The Young's modulus and Poisson's ratio in this table were calculated for 15 crystals that contain copper with PET-OMat-S. The calculations were run in UPET.

| crystal | Young's modulus (GPa) | Poisson's ratio |
|---|---|---|
| Hf2CoCuGe2 (R3m) | 185.73 | 0.27 |
| Ni2Cu3PtIr3 (P31m) | 247.21 | 0.31 |
| Al2CoCu (R3m) | 130.34 | 0.31 |
| NbAlNiCu (P4mm) | 176.91 | 0.31 |
| NiCuSnBi (P3m1) | 92.29 | 0.32 |
| NiCu4 (R-3m) | 159.57 | 0.33 |
| CoCu4 (I4/m) | 151.07 | 0.33 |
| CuAgRu (P3m1) | 160.01 | 0.34 |
| CoCu3 (I4/mmm) | 147.54 | 0.34 |
| CuRu (CsCl type) | 183.17 | 0.35 |
| Al2Cu2Ag (R3m) | 83.48 | 0.37 |
| CuAgAu2Sn2 (Immm) | 63.40 | 0.37 |
| AlCu2Ag (P2/m) | 88.62 | 0.37 |
| CuAg (Pmmn) | 69.94 | 0.39 |
| Cu4AgS4 (P-3m1) | 39.88 | 0.42 |

- Among these crystals, Ni2Cu3PtIr3 has the highest Young's modulus, at 247.21 GPa, and Cu4AgS4 the lowest, at 39.88 GPa.
- In general, the Poisson's ratio tends to be lower where the Young's modulus is higher, though not in every case.
- CuRu goes against this trend. Its Young's modulus is higher than that of Al2CoCu, 183.17 GPa against 130.34 GPa. Yet its Poisson's ratio is higher, 0.35 against 0.31.
- CuAgRu and NiCuSnBi form a further exception. The Young's modulus of CuAgRu is higher (160.01 GPa versus 92.29 GPa), while its Poisson's ratio (0.34) is higher than that of NiCuSnBi (0.32).
- Averaged over the 6 crystals that contain silver, the Young's modulus is 84.22 GPa, compared with 163.76 GPa for the rest.
- Hf2CoCuGe2 and CuRu have nearly the same Young's modulus, 185.73 GPa and 183.17 GPa, but clearly different Poisson's ratios, 0.27 and 0.35.